This table gives calculated values, not measured ones: the density, formation energy and mean nearest-neighbour distance of 11 crystals that contain nickel, obtained with LDA in the unnamed code.

```
crystal      structure  density (g/cm³)  formation energy (eV/atom)  mean nearest-neighbour distance (Å)
Co3Ni4Si4         P3m1              7.4                      -0.526                               2.2586
Ni7Si2Ge2         P3m1              8.2                      -0.421                               2.2842
Co3Ni4Ge4         P3m1              9.2                      -0.273                               2.3141
Nb3Co2NiSi3       P3m1              6.9                      -0.409                               2.3495
NiPdGe2         Pmc2_1              9.1                      -0.440                               2.3678
Fe3CoNiPt         P3m1             11.8                      -0.011                               2.3688
FeNiPt2Si2        R-3m             11.0                      -0.263                               2.4015
TaVNi4            Pmmn             11.1                      -0.290                               2.4434
Co3Ni4Sn4         P3m1              9.8                      -0.103                               2.4486
Ni2Cu3Au3         P2/m             14.5                       0.020                               2.5380
NiCuPdSn          Pmmm             10.7                      -0.253                               2.6251
```

The table shows a tendency for the formation energy to increase along with the mean nearest-neighbour distance. Counter to this tendency, the formation energy of NiPdGe2 (-0.440 eV/atom) is lower than that of Co3Ni4Ge4 (-0.273 eV/atom), even though the mean nearest-neighbour distance of NiPdGe2 is larger (2.3678 Å vs 2.3141 Å). For NiPdGe2 and Fe3CoNiPt, the formation energy differs clearly (-0.440 eV/atom and -0.011 eV/atom), although the mean nearest-neighbour distance is nearly the same (2.3678 Å and 2.3688 Å). Replacing one element by the next heavier one in its group raises the mean nearest-neighbour distance at each step: Co3Ni4Si4 2.2586 Å, Co3Ni4Ge4 2.3141 Å, Co3Ni4Sn4 2.4486 Å.

LDA typically underestimates volumes slightly, and the densities are correspondingly slightly high.